# Results for crystals of space group P-43m: volume per atom and formation energy

The table lists volume per atom and formation energy for 15 crystals of space group P-43m, calculated with PET-OMAD-S in UPET 0.3.1.

```
crystal      volume per atom (Å³)  formation energy (eV/atom)
Al3Ga5Au4                   18.37                     -0.3138
K7LiS4                      30.85                     -1.0508
Si3PbC4                     11.97                      0.3265
Si3GeC4                     10.71                     -0.1034
Na7LiS4                     22.05                     -1.0853
Cd4TeS3                     26.90                     -0.5409
NaLiZn3Te4                  28.22                     -0.5157
Rb4TiSe4                    35.37                     -1.1639
Na3CaYS4                    26.66                     -1.3528
Cu4IBr3                     22.93                     -0.2890
Li4Al3GaC4                   9.85                     -0.0703
LuSc3Au4Sn4                 22.43                     -0.8189
Zr3HfSe8                    23.30                     -1.0973
Si3SnC4                     11.57                      0.0789
Ti4PdPt3Sn4                 19.35                     -0.7986
```

Of all entries, Rb4TiSe4 has the largest volume per atom, 35.37 Å³, and Li4Al3GaC4 the smallest, 9.85 Å³. As a rule, where the formation energy is higher, the volume per atom is smaller. Not every pair follows the rule. The formation energy of NaLiZn3Te4 is higher than that of Na7LiS4, -0.5157 eV/atom against -1.0853 eV/atom, yet its volume per atom, 28.22 Å³, is larger than that of Na7LiS4, 22.05 Å³. Splitting the table gives a mean volume per atom of 11.03 Å³ for the 4 crystals that contain carbon and 25.13 Å³ for the rest. The series Si3GeC4 10.71 Å³, Si3SnC4 11.57 Å³, Si3PbC4 11.97 Å³ shows the volume per atom increasing steadily down the group.